Calculated Young's modulus, minimum optical phonon frequency and mean nearest-neighbour distance of crystals of two elements

This table contains calculated Young's modulus, minimum optical phonon frequency and mean nearest-neighbour distance for 9 crystals of two elements. Method: EAM. Program: LAMMPS. Mean atomic masses are taken from the formulas, not from the calculations.

| crystal | structure | Young's modulus (GPa) | min. optical phonon at Γ (cm⁻¹) | mean nearest-neighbour distance (Å) | mean atomic mass (u) |
|---|---|---|---|---|---|
| Ta2Mo3 | I4/mmm | 250.22 | 91.35 | 2.764 | 130 |
| Co3Pd2 | R-3m | 166.30 | 62.69 | 2.583 | 78 |
| AuPt3 | Cu3Au type | 130.20 | 85.78 | 2.837 | 196 |
| Co3Ag | Pmmn | 122.02 | 90.40 | 2.551 | 71 |
| Ta7Ni6 | R-3m | 112.11 | 31.92 | 2.556 | 125 |
| Ni3Au | R-3m | 110.48 | 55.09 | 2.532 | 93 |
| Al7Pt | Pmmm | 95.50 | 62.30 | 2.786 | 48 |
| Au4Pd | C2/m | 89.86 | 61.21 | 2.842 | 179 |
| AgAu4 | C2/m | 85.28 | 59.10 | 2.850 | 179 |

Where the Young's modulus is higher, the minimum optical phonon frequency is mostly higher as well. Against the trend, Ta7Ni6, although its Young's modulus (112.11 GPa) is higher than that of Au4Pd (89.86 GPa), has a minimum optical phonon frequency of 31.92 cm⁻¹, which is lower than the 61.21 cm⁻¹ of Au4Pd. AgAu4 has the lowest Young's modulus in the table, at 85.28 GPa. The highest Young's modulus, 250.22 GPa, is found for Ta2Mo3.